# Calculated ionisation energy, electron affinity and minimum direct gap of films with (0001) faces

The values in the table below are the ionisation energy, electron affinity and minimum direct gap of 15 films with (0001) faces, calculated with HSE06@PBE using GPAW. The geometries come from an earlier relaxation with PBEsol, not from these calculations.

| crystal | crystal structure | film | ionisation energy (eV) | electron affinity (eV) | minimum direct gap (eV) |
|---|---|---|---|---|---|
| K3Sb(0001) | P6_3/mmc | 5.3 Å | 2.6 | 1.7 | 1.0 |
| C(0001) | P6_3/mmc | 6.2 Å, H-capped | 4.1 | 0.8 | 3.4 |
| Y2O3(0001) | R-3c | 14.9 Å | 4.7 | 1.0 | 3.8 |
| SiGe(0001) | R-3m | 12.8 Å, H-capped | 4.9 | 3.3 | 1.8 |
| Si3H(0001) | – | 10 Å, H-capped, H at the surface | 4.9 | 3.5 | 2.2 |
| SiSn(0001) | P6_3/mmc | 6.9 Å, H-capped | 5.0 | 3.7 | 1.3 |
| Si3Cl(0001) | – | 10 Å, H-capped, Cl at the surface | 5.9 | 4.5 | 2.0 |
| Sn3N4(0001) | P6_3/m | 6.9 Å | 6.0 | 5.2 | 0.8 |
| La2O3(0001) | P-3m1 | 12.1 Å | 6.6 | 1.0 | 5.8 |
| In2O3(0001) | R-3c | 4.8 Å | 6.7 | 4.1 | 2.7 |
| Ga2O3(0001) | R-3c | 4.5 Å | 7.4 | 3.3 | 4.1 |
| LiNbO3(0001) | R-3 | 9.5 Å | 7.9 | 1.9 | 6.0 |
| AlGaO3(0001) | R-3 | 8.8 Å | 8.0 | 2.4 | 5.5 |
| Al2O3(0001) | P3_121 | 8.3 Å | 8.4 | 3.1 | 5.4 |
| CO2(0001) | P3_221 | 6.1 Å | 10.6 | 3.3 | 7.5 |

The ionisation energy ranges from 2.6 eV for K3Sb(0001) up to 10.6 eV for CO2(0001). The ionisation energy and the minimum direct gap broadly go together here, so that a higher ionisation energy usually comes with a larger minimum direct gap.

Sn3N4(0001) and C(0001) go against the trend. With an ionisation energy of 6.0 eV, Sn3N4(0001) lies above C(0001) at 4.1 eV, while its minimum direct gap is smaller, at 0.8 eV against 3.4 eV. The mean ionisation energy is 7.5 eV for the 8 crystals that contain oxygen and 4.8 eV for all the others.